## The surface energy, density of states near the Fermi level and work function of films that contain vanadium from calculation

The table lists the surface energy, density of states near the Fermi level and work function of 19 films that contain vanadium. All values were calculated with PBE in VASP 6.6.1.

```
crystal	crystal structure	film	surface energy (J/m²)	DOS within 0.2 eV of the Fermi level (states/eV per atom)	work function (eV)
ScVC2(11-20)	R-3m	9.2 Å	2.33	0.3	3.5
V2C(010)	Pbcn	11.5 Å	3.33	0.8	3.6
NbV(100)	Cmmm	6.4 Å	2.43	1.5	3.6
HfTa2V2C5(010)	Imm2	6.6 Å	1.36	0.4	3.7
ScNb2VB4(010)	Amm2	8.3 Å	3.12	0.7	3.8
V2CN(110)	P4/mmm	8.3 Å	1.09	0.8	4.0
NbVAsP(100)	Imm2	5.0 Å	2.22	0.7	4.1
TiVC2(10-10)	R-3m	5.2 Å	3.65	0.6	4.1
VMoN2(11-20)	P-6m2	8.5 Å	2.45	0.5	4.3
TiVGe4(110)	F222	6.5 Å	1.12	0.7	4.3
TiVSi4(010)	P2_1/m	3.6 Å	1.60	0.6	4.4
VMo4(010)	Fmmm	4.4 Å	2.72	1.1	4.5
VWSi2Ge2(010)	Cmmm	4.0 Å	1.69	1.2	4.5
VNi4Mo(110)	C2/m	7.4 Å	2.78	1.1	4.6
VCo2NiSi2(100)	Pmn2_1	3.6 Å	2.18	0.9	4.6
Nb2VSn(010)	Ama2	3.7 Å	1.93	1.2	4.6
VNi3(100)	I4/mmm	5.3 Å	2.65	1.5	4.6
V2CoRuSi2(100)	Pmn2_1	7.4 Å	2.54	0.8	4.7
VCr2Te4(001)	C2/m	12.3 Å	0.78	0.5	4.8
```

The surface energy ranges from 0.78 J/m² for VCr2Te4(001) to 3.65 J/m² for TiVC2(10-10). No clear tendency links the surface energy to the density of states near the Fermi level here. The surface energy is almost equal for NbV(100) and VMoN2(11-20), at 2.43 J/m² and 2.45 J/m². The density of states near the Fermi level is not. It is 1.5 states/eV per atom for NbV(100) and 0.5 states/eV per atom for VMoN2(11-20).